Calculations with PBE in FLEUR MaX-R8.1 gave density of states near the Fermi level and net spin moment per atom for 16 films with (100) faces. The table collects the results. The structures used here come from an earlier relaxation with PBEsol.

```
crystal	crystal structure	film	DOS within 0.2 eV of the Fermi level (states/eV per atom)	net moment per atom (μB)
Nb2Mo3Si10(100)	–	8 Å, Nb at the surface	0.6	0.0
V2Mo3Si10(100)	–	8 Å, V at the surface	0.6	0.2
TiAu2(100)	I4/mmm	8.5 Å	0.8	0.2
VPt3(100)	I4/mmm	7.7 Å	1.1	0.2
CoCu4(100)	C2/m	14.6 Å	0.8	0.3
CoRh2Ru(100)	–	8 Å, Ru at the surface	1.5	0.5
AlCoRh2(100)	–	8 Å, Al at the surface	1.1	0.6
CoIr2(100)	Immm	6.7 Å	1.3	0.6
CoNiRh2(100)	–	8 Å, Ni at the surface	1.5	1.0
CoRh(100)	–	8 Å, Co at the surface	1.4	1.3
Co3Cu(100)	I4/mmm	7.0 Å	1.1	1.3
FeNi(100)	C2/m	16.2 Å	0.9	1.6
Fe3CoRu(100)	–	11 Å, Ru at the surface	1.2	1.9
FeCo3(100)	P2/m	8.4 Å	1.1	1.9
Fe4Co(100)	–	11 Å, Fe at the surface	0.7	2.4
MnFe3Co(100)	–	11 Å, Mn at the surface	1.0	2.4
```

No clear link between the density of states near the Fermi level and the net spin moment per atom appears in these data. In the table, 5 crystals contain iron. Their mean net spin moment per atom is 2.0 μB, against 0.6 μB for the rest.